Single layers that contain carbon: mean nearest-neighbour distance, band gap and work function

The table lists mean nearest-neighbour distance, band gap and work function for 7 single layers that contain carbon. All values were calculated with PBEsol in VASP.

| crystal | mean nearest-neighbour distance (Å) | band gap (eV) | work function (eV) |
|---|---|---|---|
| LiC12 | 1.4999 | 0.000 | 3.396 |
| MgC12 | 1.5047 | 0.000 | 3.448 |
| InC12 | 1.5784 | 0.000 | 3.573 |
| CdC12 | 1.6057 | 0.000 | 4.327 |
| V2CO2 | 1.8072 | 0.000 | 5.323 |
| La2C2IBr | 2.3127 | 0.000 | 4.716 |
| Sc4CCl4O | 2.3737 | 0.000 | 4.350 |

The largest mean nearest-neighbour distance belongs to Sc4CCl4O (2.3737 Å). The smallest mean nearest-neighbour distance belongs to LiC12 (1.4999 Å). Look at work function and mean nearest-neighbour distance side by side. A larger work function usually comes with a larger mean nearest-neighbour distance.

Take V2CO2 and Sc4CCl4O. V2CO2 has the larger work function, 5.323 eV against 4.350 eV. But its mean nearest-neighbour distance is smaller, 1.8072 Å against 2.3737 Å. CdC12 and Sc4CCl4O have nearly the same work function, 4.327 eV and 4.350 eV. Their mean nearest-neighbour distance differs clearly: 1.6057 Å against 2.3737 Å.